# Calculated maximum shift of a host atom and outward shift of the neighbours for point defects in crystals that contain oxygen

Below are calculated maximum shift of a host atom and outward shift of the neighbours for 13 point defects in crystals that contain oxygen. Method: r2SCAN+D4, program: unnamed code.

| crystal | crystal structure | defect | max. shift of a host atom (Å) | mean outward shift of neighbours (Å) |
|---|---|---|---|---|
| Ba2LaSbO6 | R-3 | Sb-on-La antisite, cell of 40 atoms | 0.143 | -0.078 |
| K2O | antifluorite | K vacancy, cell of 47 atoms | 0.259 | 0.229 |
| Ba2SiO4 | Pnma | Ba vacancy (20-fold site), cell of 27 atoms | 0.230 | 0.108 |
| In4AsPO10 | P1 | O vacancy (site 5 of 10), cell of 31 atoms | 0.286 | -0.252 |
| Ag2O | Pn-3m | Ag vacancy, cell of 23 atoms | 0.316 | -0.316 |
| Ba6NO3F2 | C2/m | Ba vacancy (site 2 of 2), cell of 35 atoms | 0.395 | 0.274 |
| Ca3InO | Pm-3m | In vacancy, cell of 34 atoms | 0.080 | 0.066 |
| Mg2Zn5O7 | R3m | Zn-on-Mg antisite (site 1 of 2), cell of 42 atoms | 0.029 | 0.014 |
| Mg3Zn2O5 | R-3m | Mg-on-Zn antisite, cell of 40 atoms | 0.024 | -0.021 |
| MgZnO2 | R-3m | O vacancy (next to 6 Mg), cell of 31 atoms | 0.016 | 0.015 |
| MgZnSiO4 | Imma | O vacancy (next to 1 Mg, 1 Si and 2 Zn), cell of 27 atoms | 0.271 | -0.131 |
| InCu7O4 | C2/m | Cu vacancy (site 4 of 4), cell of 23 atoms | 0.066 | 0.020 |
| Mg3ZnO4 | Cmmm | Zn-on-Mg antisite (site 2 of 2), cell of 32 atoms | 0.024 | 0.023 |

Maximum shift of a host atom and outward shift of the neighbours show no clear connection in this set of crystals. The outward shift of the neighbours runs from -0.316 Å for the Ag vacancy in Ag2O up to 0.274 Å for the Ba vacancy in Ba6NO3F2.